**Tungsten-doped crystals that contain oxygen and their calculated maximum gap near the Fermi level and maximum atomic spin moment**

The table below lists the maximum gap near the Fermi level and maximum atomic spin moment of 7 tungsten-doped crystals that contain oxygen. All values were calculated with HSE06@PBE in GPAW 26.7.0. We did not relax the structures again. They had already been relaxed with PBEsol.

| crystal | crystal structure | defect | max. gap near the Fermi level (eV) | max. spin moment of an atom (μB) |
|---|---|---|---|---|
| TaBO4 | I4_1/amd | W-doped, cell of 36 atoms | 2.9 | 0.67 |
| LuTaO4 | C2/c | W-doped, cell of 24 atoms | 3.4 | 0.67 |
| YTaO4 | P2/c | W-doped, cell of 24 atoms | 3.5 | 0.66 |
| YNbO4 | P2/c | W-doped, cell of 24 atoms | 3.6 | 0.61 |
| TaAlO4 | Cmmm | W-doped, cell of 24 atoms | 1.8 | 0.52 |
| NaLiNb2O6 | R3 | W-doped, cell of 40 atoms | 4.4 | 0.51 |
| NaNO2 | Imm2 | W-doped, cell of 32 atoms | 2.0 | 0.06 |

Among the crystals in the table, W-doped NaLiNb2O6 has the largest maximum gap near the Fermi level (4.4 eV) and W-doped TaAlO4 has the smallest maximum gap near the Fermi level (1.8 eV). In this table, the maximum gap near the Fermi level and the maximum atomic spin moment show no clear relation to each other.